**The mean nearest-neighbour distance, elastic constant C44 and longitudinal speed of sound of crystals that contain chromium from calculation**

Gathered in the table are 7 crystals that contain chromium, together with their mean nearest-neighbour distance, elastic constant C44 and longitudinal speed of sound as calculated with Quantum ESPRESSO using PBEsol.

```
crystal,structure,mean nearest-neighbour distance (Å),C44 (GPa),longitudinal speed of sound (km/s)
CrSi2,P6_222,2.453,160,9.17
Cr3Si,Pm-3n,2.298,155,8.47
Cr3AlN,Pm-3m,2.048,90,8.29
Cr3GaO,Pm-3m,2.047,88,7.44
Cr3InN,Pm-3m,2.095,108,7.10
VCr,CsCl type,2.492,33,6.68
CaCrO4,I4_1/amd,1.765,33,6.04
```

The data suggest that the elastic constant C44 is generally higher in crystals whose longitudinal speed of sound is higher. One pair that goes against it is Cr3AlN and Cr3InN. Although Cr3AlN has the higher longitudinal speed of sound, 8.29 km/s compared with 7.10 km/s, its elastic constant C44 of 90 GPa is lower than the 108 GPa of Cr3InN.